The table covers 9 crystals that contain lead. Their mean nearest-neighbour distance, density and minimum direct gap were not measured but calculated, using vdW-DF-C09 as implemented in SIESTA.

| crystal | structure | mean nearest-neighbour distance (Å) | density (g/cm³) | minimum direct gap (eV) |
|---|---|---|---|---|
| TiSiPb2O6 | P4/mmm | 2.0265 | 8.6 | 1.1 |
| Ba2TiPbO6 | Fm-3m | 2.1765 | 7.3 | 1.3 |
| LiPb2BiO6 | R3 | 2.2009 | 8.5 | 1.0 |
| CaHfSnPbO6 | F-43m | 2.2132 | 7.8 | 3.2 |
| SnPbO2 | Cmc2_1 | 2.2140 | 8.5 | 1.4 |
| PbF2 | Pnma | 2.4854 | 8.7 | 4.4 |
| PbCl2 | Pnma | 2.9186 | 6.1 | 3.9 |
| PbBr2 | Pnma | 3.0464 | 6.9 | 3.2 |
| SnPb4TeSe4 | R3m | 3.0755 | 7.8 | 0.3 |

Across these crystals, the mean nearest-neighbour distance and the minimum direct gap varied without any clear relation to each other.

These calculations did not show whether all of these crystals can be made, and some of them exist only on paper.